The table lists the mean nearest-neighbour distance and net spin moment per atom of 9 crystals of 5 elements, which we calculate with PBEsol in the unnamed code. The formula alone gives the mean atomic mass, so this column is not a calculated result.

```
crystal	structure	mean nearest-neighbour distance (Å)	net moment per atom (μB)	mean atomic mass (u)
Sr2Fe2Se2OF2	I4/mmm	2.3535	0.857	55.4
Sr2CoCu2S2O2	I4/mmm	2.2580	0.201	50.8
Sr3ZrHfRuO9	P3m1	2.1646	0.133	51.8
Sr3ZrRuSnO9	P3m1	2.1512	0.133	47.9
KEuHfWO6	F-43m	2.1374	0.687	64.9
NaEuHfWO6	F-43m	2.1285	0.686	63.3
BaSrFeBiO6	F-43m	2.1080	0.295	58.6
HfNbVMoO8	Pmmm	1.9906	0.303	45.5
ZrTi2NbGe4O16	I222	1.9070	0.005	34.4
```

As a tendency, the table pairs a higher mean atomic mass with a larger net spin moment per atom. Sr3ZrHfRuO9 and HfNbVMoO8 go against this tendency. The mean atomic mass of Sr3ZrHfRuO9 is higher (51.8 u against 45.5 u), yet its net spin moment per atom is smaller (0.133 μB against 0.303 μB). The 3 crystals that contain zirconium have a mean net spin moment per atom of 0.090 μB, the others one of 0.505 μB. ZrTi2NbGe4O16 gives the smallest net spin moment per atom we find in this table, 0.005 μB, while Sr2Fe2Se2OF2 gives the largest net spin moment per atom, 0.857 μB.

These calculations leave open whether every crystal here can be made. Some of them exist only on paper.